Calculated Poisson's ratio and mean nearest-neighbour distance for crystals that contain niobium

The values below were calculated, not measured. They cover Poisson's ratio and mean nearest-neighbour distance for 15 crystals that contain niobium and were obtained with SevenNet-0 in SevenNet. The mean atomic mass was derived from the formula alone.

| crystal | structure | Poisson's ratio | mean atomic mass (u) | mean nearest-neighbour distance (Å) |
|---|---|---|---|---|
| NbSiC2 | P3m1 | 0.366 | 36 | 1.954 |
| LiNbS2 | P3m1 | 0.347 | 41 | 2.518 |
| ZrHfTiNbSi4 | Pm | 0.325 | 65 | 2.548 |
| NbMo | CsCl type | 0.425 | 94 | 2.807 |
| TiNb2C | R-3m | 0.400 | 61 | 2.384 |
| NbVN2 | Pmm2 | 0.344 | 43 | 2.160 |
| NaNb2AgO6 | R3 | 0.370 | 41 | 2.016 |
| TaNbW2 | F-43m | 0.429 | 160 | 2.809 |
| Ca2NbSnO6 | P4/mmm | 0.324 | 39 | 2.200 |
| Nb7Cu6 | R-3m | 0.388 | 79 | 2.583 |
| NbMo3 | P-1 | 0.421 | 95 | 2.719 |
| LuNbO4 | Cmmm | 0.315 | 55 | 2.042 |
| Zr3Nb3Hg2 | P321 | 0.396 | 119 | 2.781 |
| NbSi7C8 | Cm | 0.282 | 24 | 1.901 |
| Nb2MnCoSb2 | R3m | 0.399 | 91 | 2.570 |

Of the crystals listed, TaNbW2 had the highest Poisson's ratio, 0.429, and NbSi7C8 the lowest Poisson's ratio, 0.282. A tendency showed between Poisson's ratio and mean atomic mass: the two mostly rose together.

NbSiC2 and LuNbO4 did not fit the tendency. NbSiC2 had the higher Poisson's ratio, 0.366 against 0.315, and still the lower mean atomic mass, 36 u against 55 u. Likewise, NaNb2AgO6 had a higher Poisson's ratio than ZrHfTiNbSi4 (0.370 against 0.325), while the mean atomic mass of NaNb2AgO6 (41 u) was lower than that of ZrHfTiNbSi4 (65 u). A mean Poisson's ratio of 0.324 was found for the 3 crystals that contain silicon, and of 0.380 for the others.